Here you will find 8 crystals with the fluorite structure, each with its Fermi velocity and lattice parameter a as calculated in VASP 6.6.1 at the SCAN level.

| crystal | mean Fermi velocity (×10⁵ m/s) | a (Å) |
|---|---|---|
| PtSn2 | 9.3 | 6.42 |
| IrSn2 | 8.3 | 6.30 |
| CoCu2 | 7.8 | 5.49 |
| CoGe2 | 6.5 | 5.58 |
| CdH2 | 4.7 | 5.05 |
| SbO2 | 4.1 | 5.23 |
| BiO2 | 2.8 | 5.46 |
| TiH2 | 2.0 | 4.39 |

The largest lattice parameter a belongs to PtSn2, and the smallest to TiH2. A higher Fermi velocity tends to come with a larger lattice parameter a in this table. CdH2 and BiO2 go against this: CdH2 has a Fermi velocity of 4.7 ×10⁵ m/s and BiO2 one of 2.8 ×10⁵ m/s, but the lattice parameter a is 5.05 Å for CdH2 and 5.46 Å for BiO2, so that of CdH2 is smaller.